## Crystals of the CdI2 type and their lattice parameter c and mean nearest-neighbour distance

This section reports the lattice parameter c and mean nearest-neighbour distance of 10 crystals of the CdI2 type. The values were computed at the AM05 level using SIESTA.

```json
[
  {"crystal": "WMo2", "c (Å)": 2.7194, "mean nearest-neighbour distance (Å)": 2.7168},
  {"crystal": "V2C", "c (Å)": 4.4840, "mean nearest-neighbour distance (Å)": 2.0077},
  {"crystal": "Ta2C", "c (Å)": 4.9169, "mean nearest-neighbour distance (Å)": 2.1748},
  {"crystal": "Nb2C", "c (Å)": 4.9461, "mean nearest-neighbour distance (Å)": 2.1806},
  {"crystal": "Li2F", "c (Å)": 5.0810, "mean nearest-neighbour distance (Å)": 2.0535},
  {"crystal": "PtTe2", "c (Å)": 5.2232, "mean nearest-neighbour distance (Å)": 2.7155},
  {"crystal": "NiTe2", "c (Å)": 5.2381, "mean nearest-neighbour distance (Å)": 2.5803},
  {"crystal": "CoTe2", "c (Å)": 5.4660, "mean nearest-neighbour distance (Å)": 2.5389},
  {"crystal": "Ag2F", "c (Å)": 5.7147, "mean nearest-neighbour distance (Å)": 2.4579},
  {"crystal": "NbMo2", "c (Å)": 6.2181, "mean nearest-neighbour distance (Å)": 2.6747}
]
```

The mean nearest-neighbour distance ranges from 2.0077 Å for V2C to 2.7168 Å for WMo2. There is no discernible relation between the lattice parameter c and the mean nearest-neighbour distance in these data. In the sequence V2C 2.0077 Å, Nb2C 2.1806 Å, Ta2C 2.1748 Å, the mean nearest-neighbour distance does not change monotonically.